Values of mean nearest-neighbour distances for a set of crystals that contain tantalum

This table gives computed mean nearest-neighbour distances for 18 crystals that contain tantalum. The calculations used rVV10 as implemented in Quantum ESPRESSO. The mean atomic mass comes straight from the formula. It is not an output of the calculations.

| crystal | structure | mean atomic mass (u) | mean nearest-neighbour distance (Å) |
|---|---|---|---|
| Ti3TaC4 | Pm-3m | 46.57 | 2.1987 |
| LiTaO3 | P4/mbm | 47.18 | 2.0709 |
| LiTaO3 | Cmcm | 47.18 | 1.9183 |
| KTaO3 | cubic perovskite | 53.61 | 2.1787 |
| TaMo3C4 | Pm-3m | 64.61 | 2.2128 |
| TaVN2 | P-6m2 | 64.98 | 2.1507 |
| TaWMoS6 | P3m1 | 72.57 | 2.4582 |
| Ta2VN3 | P-6 | 75.81 | 2.0724 |
| TaWS4 | P-3m1 | 82.17 | 2.4688 |
| Ta2NbN3 | P-6 | 82.80 | 2.1009 |
| TaC | P6_3/mmc | 96.48 | 2.1567 |
| Ta2WN3 | P-6 | 97.96 | 2.0921 |
| Ta2GaC | P6_3/mmc | 110.91 | 2.3559 |
| TaWSe4 | P-3m1 | 113.45 | 2.6021 |
| Ti2TaW3 | P3m1 | 138.03 | 2.7645 |
| Ta3Al | Pm-3n | 142.46 | 2.6868 |
| TaWTe4 | P-3m1 | 145.86 | 2.8090 |
| TaW7 | Im-3m | 183.48 | 2.7812 |

For TaWTe4 the mean nearest-neighbour distance is 2.8090 Å. No crystal in the table goes above that. For LiTaO3 (Cmcm) it is 1.9183 Å, and none goes below. The mean atomic mass and the mean nearest-neighbour distance tend to rise together in this table. A crystal with a higher mean atomic mass will most often have a larger mean nearest-neighbour distance. A few may break the pattern.

The trend does not hold for every pair. Compare Ta2VN3 with Ti3TaC4. The mean atomic mass of Ta2VN3 is 75.81 u, that of Ti3TaC4 is 46.57 u. But the mean nearest-neighbour distance of Ta2VN3 is smaller, at 2.0724 Å against 2.1987 Å. Another exception is Ta2WN3 compared with TaMo3C4. The mean atomic mass of Ta2WN3 is higher (97.96 u vs. 64.61 u). Its mean nearest-neighbour distance, however, is smaller (2.0921 Å vs. 2.2128 Å). In the series TaWS4 2.4688 Å, TaWSe4 2.6021 Å, TaWTe4 2.8090 Å, one element moves down its group. With each step the mean nearest-neighbour distance gets larger.